Crystals of space group P-3m1: minimum direct gaps

The table below lists the minimum direct gaps of 8 crystals of space group P-3m1, calculated with WC in ABINIT 10.8.3. Structural relaxation had been performed separately, with r2SCAN, before the values reported here were computed. Mean atomic masses are also listed. They follow from the formula of each crystal rather than from the calculations.

```
crystal,mean atomic mass (u),minimum direct gap (eV)
CsAu3S2,131.3,2.18
ScAu2BiO4,89.0,1.84
Hf2GeN4,69.4,0.65
K3I2Cl,67.8,3.79
CsCu3S2,64.6,1.67
Hf2CN4,60.7,2.69
CaBe2As2,41.6,1.33
CsLi3S2,36.3,2.82
```

Within this set, the minimum direct gap shows no evident dependence on the mean atomic mass. Of all crystals listed, K3I2Cl shows the largest minimum direct gap (3.79 eV). At the other end of the range stands Hf2GeN4, with 0.65 eV.